This entry covers 11 crystals that contain manganese. Their net spin moment per atom and degree of spin polarisation near the Fermi level were calculated with PBE, using VASP. The mean atomic mass is not a calculated result. It follows from the formula.

| crystal | structure | mean atomic mass (u) | net moment per atom (μB) | degree of spin polarisation (%) |
|---|---|---|---|---|
| CsMn2Bi2 | I4/mmm | 132.1 | 1.7 | 13.2 |
| MnFeNi3Pt3 | P-4m2 | 109.0 | 1.2 | 28.3 |
| Mn3CuAu2Sn2 | Amm2 | 107.5 | 1.3 | 38.3 |
| Mn2AlW | Heusler | 80.2 | 0.2 | 77.9 |
| MnFeGe2 | P2_1 | 64.0 | 0.8 | 63.6 |
| Mn6AlSn | P-6m2 | 59.4 | 1.4 | 1.0 |
| Mn2Fe3Ni5 | P2/m | 57.1 | 1.8 | 35.3 |
| Y2MnFeO6 | P4/mmm | 38.5 | 0.6 | 45.2 |
| Y2MnAlO6 | R-3 | 35.6 | 0.4 | 100.0 |
| MnCoB2 | P2_1/m | 33.9 | 0.5 | 51.4 |
| VMnB2O6 | R-3 | 22.3 | 0.6 | 100.0 |

The mean degree of spin polarisation near the Fermi level is 81.7 % for the 3 crystals that contain oxygen. It is 38.6 % for the remaining ones. Crystals with a higher degree of spin polarisation near the Fermi level mostly have a smaller net spin moment per atom. The tendency has exceptions. Mn2Fe3Ni5 has a higher degree of spin polarisation near the Fermi level than Mn6AlSn, at 35.3 % against 1.0 %. Yet its net spin moment per atom is larger, at 1.8 μB against 1.4 μB.